## Calculated formation energy, band gap on the k-point mesh and net spin moment per atom for crystals of four elements

Listed here are 9 crystals of four elements together with their formation energy, band gap on the k-point mesh and net spin moment per atom. The values were computed with PBE+U in VASP 6.6.1. Gaps under 0.1 eV are given as zero. Unlike the other columns, the mean atomic mass was not calculated but derived from the formula.

| crystal | structure | mean atomic mass (u) | formation energy (eV/atom) | gap on the k-point mesh (eV) | net moment per atom (μB) |
|---|---|---|---|---|---|
| CaV2Bi2O9 | Aea2 | 50 | −2.314 | 2.05 | 0.00 |
| Na2CrFeO4 | Imma | 27 | −2.005 | 2.37 | 0.00 |
| Ba2CrRuO6 | I4/mmm | 52 | −2.462 | 0.57 | 0.00 |
| TaCoPbO5 | C2/c | 66 | −2.251 | 1.01 | 0.00 |
| Sr3YVO6 | C2/c | 45 | −3.207 | 1.83 | 0.18 |
| SrInCoO4 | P-6 | 46 | −1.986 | 1.29 | 0.19 |
| Ba2NiSbO6 | Fm-3m | 55 | −2.273 | 0.00 | 0.30 |
| NaCrCu2F7 | C2/c | 30 | −2.393 | 0.00 | 0.36 |
| Eu6TlFeNi | Immm | 137 | −0.037 | 0.00 | 4.75 |

As a tendency, the crystals whose net spin moment per atom is larger show a smaller band gap on the k-point mesh. Compared with Ba2CrRuO6, Sr3YVO6 has a larger net spin moment per atom, 0.18 μB against 0.00 μB. Its band gap on the k-point mesh, however, is larger: 1.83 eV against 0.57 eV.